Maximum atomic spin moment, Fermi velocity, density of states near the Fermi level and degree of spin polarisation near the Fermi level of crystals that contain nickel

Here are 13 crystals that contain nickel, with their maximum atomic spin moment, Fermi velocity, density of states near the Fermi level and degree of spin polarisation near the Fermi level as calculated with LDA using SIESTA. The structures themselves come from an earlier relaxation with PBEsol.

\begin{tabular}{lrrrrr}
\hline
crystal & structure & max. spin moment of an atom (μB) & mean Fermi velocity (×10⁵ m/s) & DOS within 0.2 eV of the Fermi level (states/eV per atom) & degree of spin polarisation (\%) \\
\hline
NiCu & C2/m & 0.159 & 2.266 & 1.04 & 24.41 \\
AlNi3 & Cu3Au type & 0.165 & 2.149 & 1.08 & 21.61 \\
NiAg & P-3m1 & 0.554 & 2.473 & 1.17 & 67.73 \\
LiNiO2 & C2/m & 0.687 & 1.547 & 0.43 & 94.47 \\
Ni2PdPt & Cmmm & 0.703 & 2.525 & 1.66 & 58.97 \\
CoNiRu2 & R-3m & 0.728 & 3.367 & 1.34 & 2.33 \\
NiPt & R-3m & 0.736 & 3.194 & 1.59 & 61.51 \\
Co2NiIr & P4/mmm & 1.323 & 2.816 & 1.42 & 4.87 \\
FeCoNi2 & P4mm & 2.396 & 2.689 & 1.07 & 57.60 \\
Fe3Ni & Fm-3m & 2.590 & 1.970 & 1.25 & 60.12 \\
FeNiPd & Imm2 & 2.860 & 3.678 & 0.74 & 56.23 \\
MnAlNiAu & Pmmm & 3.053 & 2.120 & 0.83 & 73.43 \\
MnNi2Pt & Pmm2 & 3.325 & 2.164 & 1.26 & 6.34 \\
\hline
\end{tabular}

In this table, Fermi velocity and maximum atomic spin moment show no clear relation to each other.